### Calculated maximum shift of a host atom and density of states near the Fermi level of point defects in crystals that contain yttrium

Values of maximum shift of a host atom and density of states near the Fermi level for 8 point defects in crystals that contain yttrium are given below. They were calculated with the unnamed code at the r2SCAN level.

```
crystal     crystal structure                                             defect  max. shift of a host atom (Å)  DOS within 0.4 eV of the Fermi level (states/eV per atom)
Y2Al4FeGe2             I4/mmm                Ge-on-Al antisite, cell of 36 atoms                           0.06                                                        0.3
YIr2Si2                I4/mmm                        Y vacancy, cell of 24 atoms                           0.05                                                        0.3
YGa5Co                 P4/mmm                        Y vacancy, cell of 27 atoms                           0.19                                                        0.3
Y8C3N                    R-3m  Y vacancy (next to 2 C and 1 N), cell of 23 atoms                           0.23                                                        0.7
Y3Au4                     R-3                        Y vacancy, cell of 27 atoms                           1.37                                                        0.7
YSc4N5                 I4/mmm                        Y vacancy, cell of 49 atoms                           0.13                                                        0.2
Y8SbAs3Te4               R-3m                   H interstitial, cell of 33 atoms                           0.15                                                        0.3
YRh                 CsCl type                        Y vacancy, cell of 31 atoms                           0.19                                                        0.4
```

Of all crystals listed, the Y vacancy in Y3Au4 has the largest maximum shift of a host atom (1.37 Å) and the Y vacancy in YIr2Si2 the smallest (0.05 Å). Where the maximum shift of a host atom is larger, the density of states near the Fermi level is mostly higher too. Compare the Y vacancy in YSc4N5 with the Y vacancy in YIr2Si2. The maximum shift of a host atom is 0.13 Å for the Y vacancy in YSc4N5 and 0.05 Å for the Y vacancy in YIr2Si2. The density of states near the Fermi level is 0.2 states/eV per atom for the Y vacancy in YSc4N5 and 0.3 states/eV per atom for the Y vacancy in YIr2Si2, so the Y vacancy in YSc4N5 has the lower density of states near the Fermi level despite its larger maximum shift of a host atom.